**Point defects in crystals that contain oxygen compared by maximum gap near the Fermi level and maximum atomic spin moment**

The following table collects calculated maximum gap near the Fermi level and maximum atomic spin moment for 14 point defects in crystals that contain oxygen. We obtain them with mBJ in VASP 6.6.1. We use crystal structures that r2SCAN relaxed beforehand.

```
crystal    crystal structure                      defect  max. gap near the Fermi level (eV)  max. spin moment of an atom (μB)
Al2O3                   R-3c  Au-doped, cell of 40 atoms                                 3.4                             0.906
SiGe3O8                   C2  Al-doped, cell of 24 atoms                                 5.7                             0.263
BeTeO4                   I-4   B-doped, cell of 30 atoms                                 4.6                             0.036
AlCuO2                  R-3m  Au-doped, cell of 28 atoms                                 1.3                             0.773
BiFeO3                   R3c   K-doped, cell of 40 atoms                                 1.1                             3.998
ZnO                 wurtzite  Rh-doped, cell of 36 atoms                                 2.1                             2.313
Sr2ZrSnO6               I4/m                     16.7% N                                 2.8                             0.693
CaCu2O2             I4_1/amd                      25% Co                                 1.6                             1.958
HfO2                  P2_1/c                      25% Cd                                 3.1                             0.698
MgO                rock salt  Ni-doped, cell of 54 atoms                                 5.4                             1.775
Cu2GeO4             I4_1/amd   S-doped, cell of 28 atoms                                 2.2                             0.775
HfSnO4                Pmn2_1                     12.5% N                                 3.6                             0.597
YAsO4                 I4_1/a  Hf-doped, cell of 24 atoms                                 2.3                             0.332
BPO4                     I-4  Sn-doped, cell of 30 atoms                                 5.9                             0.210
```

- The smallest maximum atomic spin moment belongs to B-doped BeTeO4 (0.036 μB), the largest maximum atomic spin moment to K-doped BiFeO3 (3.998 μB).
- As a rule, the maximum atomic spin moment is smaller where the maximum gap near the Fermi level is larger.
- The tendency does not hold for Ni-doped MgO and Hf-doped YAsO4. Although Ni-doped MgO has a larger maximum gap near the Fermi level (5.4 eV against 2.3 eV), its maximum atomic spin moment is larger than that of Hf-doped YAsO4 (1.775 μB against 0.332 μB).